### Density and lattice parameter a of crystals with the rock-salt structure

Calculated with SevenNet-l3i5 in SevenNet: density and lattice parameter a of 18 crystals with the rock-salt structure. The formula alone gives the mean atomic mass. It is not an output of the calculations.

| crystal | mean atomic mass (u) | density (g/cm³) | a (Å) |
|---|---|---|---|
| BeO | 13 | 3.42 | 3.649 |
| LiCl | 21 | 2.05 | 5.158 |
| LiBr | 43 | 3.44 | 5.516 |
| CuS | 48 | 5.40 | 4.899 |
| ScAs | 60 | 4.82 | 5.488 |
| InS | 73 | 5.41 | 5.650 |
| LaS | 85 | 5.59 | 5.879 |
| CrTe | 90 | 6.37 | 5.720 |
| TbP | 95 | 6.83 | 4.027 |
| ErS | 100 | 8.11 | 5.466 |
| GeTe | 100 | 6.12 | 6.012 |
| InSb | 118 | 6.78 | 6.143 |
| PbSe | 143 | 7.90 | 6.220 |
| TbTe | 143 | 8.06 | 4.370 |
| HoSb | 143 | 8.07 | 6.180 |
| ErSb | 145 | 8.23 | 6.157 |
| PbTe | 167 | 7.85 | 6.568 |
| BiTe | 168 | 8.11 | 6.509 |

6.568 Å for PbTe is the largest lattice parameter a listed. The smallest is 3.649 Å, for BeO. Sorting by lattice parameter a brings out a trend. A larger lattice parameter a generally means a higher mean atomic mass. Against the trend, LaS has a larger lattice parameter a than TbTe, 5.879 Å against 4.370 Å, and a mean atomic mass that is lower, 85 u against 143 u. Also against the tendency: LiBr has a larger lattice parameter a than TbP (5.516 Å and 4.027 Å), while its mean atomic mass is lower (43 u and 95 u). Averaged over the 3 crystals that contain antimony, the lattice parameter a comes to 6.160 Å. Over the others it comes to 5.409 Å.